# Crystals of four elements: maximum atomic spin moment, volume per atom and density

The entries in the table are the maximum atomic spin moment, volume per atom and density of 10 crystals of four elements, computed with MS2 in VASP 6.6.1.

```
crystal            max. spin moment of an atom (μB)  volume per atom (Å³)  density (g/cm³)
RbNdMgHg (F-43m)                                3.3                  34.3              5.5
MgMnTeSe (Pmm2)                                 4.3                  28.4              4.2
MnGaSe2Br (P2/m)                                4.5                  24.8              4.9
MnGaSe2Cl (P2/m)                                4.5                  23.2              4.6
CoCu2SnS4 (Fmm2)                                2.3                  19.3              4.6
CoCuAu4Sn2 (I4mm)                               1.8                  17.0             14.0
Ba2MnWO6 (Fm-3m)                                4.5                  13.7              7.4
BaSr2Ru3O9 (Cmmm)                               1.3                  12.4              6.8
CoRuSiGe (P4mm)                                 1.0                  12.2              8.9
CoNiSiGe (P4mm)                                 0.8                  11.6              7.8
```

Among the entries, 4 crystals contain manganese. Their maximum atomic spin moment averages 4.5 μB, while the others average 1.8 μB. Crystals with a larger maximum atomic spin moment tend to have a larger volume per atom as well, although the trend is not without exceptions. MnGaSe2Cl and RbNdMgHg show that the rule can fail. The maximum atomic spin moment is larger for MnGaSe2Cl (4.5 μB) than for RbNdMgHg (3.3 μB), whereas the volume per atom is smaller for MnGaSe2Cl (23.2 Å³) than for RbNdMgHg (34.3 Å³). One more exception involves Ba2MnWO6 and MgMnTeSe. If we compare the two, the maximum atomic spin moment of Ba2MnWO6 is larger, 4.5 μB against 4.3 μB. Its volume per atom, however, is smaller: 13.7 Å³ for Ba2MnWO6 and 28.4 Å³ for MgMnTeSe. Not all of these crystals are necessarily possible to make, and calculations like these do not settle the matter. Some of them exist only on paper.